## Calculated formation energy, density and volume per atom of crystals of space group Cmce

Here the calculated formation energy, density and volume per atom are shown for 7 crystals of space group Cmce. The values come from SevenNet-0 calculations carried out in SevenNet. The mean atomic mass is taken from the formula of each crystal and does not come from the calculations.

| crystal | mean atomic mass (u) | formation energy (eV/atom) | density (g/cm³) | volume per atom (Å³) |
|---|---|---|---|---|
| Ca2RuO4 | 35.0 | -2.138 | 4.54 | 12.815 |
| CoSi2 | 38.4 | -0.425 | 5.02 | 12.689 |
| BaSiN2 | 48.4 | -1.187 | 5.07 | 15.846 |
| MgHfO3 | 50.2 | -3.167 | 6.74 | 12.351 |
| CoGe2 | 68.1 | -0.198 | 7.70 | 14.682 |
| YBi2 | 169.0 | -0.598 | 9.14 | 30.701 |
| YPb2 | 167.8 | -0.358 | 9.39 | 29.675 |

In this table, a higher mean atomic mass mostly goes along with a higher density. This does not hold for YBi2 and YPb2. Although YBi2 has the higher mean atomic mass of the two (169.0 u against 167.8 u), its density is lower, at 9.14 g/cm³ against 9.39 g/cm³. A density in g/cm³ is found by taking the mean atomic mass in u, dividing it by the volume per atom in Å³, and multiplying by 1.6605. The density ranges from 4.54 g/cm³ for Ca2RuO4 to 9.39 g/cm³ for YPb2.